This entry covers 12 crystals that contain chlorine. Their band gap and effective electron mass were calculated with PBEsol, using VASP.

| crystal | structure | band gap (eV) | electron mass (mₑ) |
|---|---|---|---|
| Cs2KGaCl6 | F-43m | 3.7 | 0.48 |
| CsAg3Cl4 | Pm-3m | 1.0 | 0.28 |
| Cs4P3Cl3 | Cm | 0.6 | 2.55 |
| LiAg2BrCl2 | P3m1 | 1.6 | 0.29 |
| CsKPdCl4 | Imma | 1.6 | 1.19 |
| CsInCl4 | P4_2/nmc | 3.8 | 0.60 |
| RbClO4 | Cmcm | 5.6 | 0.61 |
| Ca2Br3Cl | Pm | 4.5 | 0.71 |
| RbGeCl3 | P2_1/m | 3.5 | 1.00 |
| RbSnCl3 | P2_1/m | 2.8 | 3.06 |
| MgTlCl3 | P6_3/mmc | 4.2 | 0.41 |
| CsLaAsCl | R3m | 1.5 | 0.77 |

These data show no clear trend of effective electron mass with band gap. The effective electron mass is largest for RbSnCl3, with 3.06 mₑ. It is smallest for CsAg3Cl4, with 0.28 mₑ.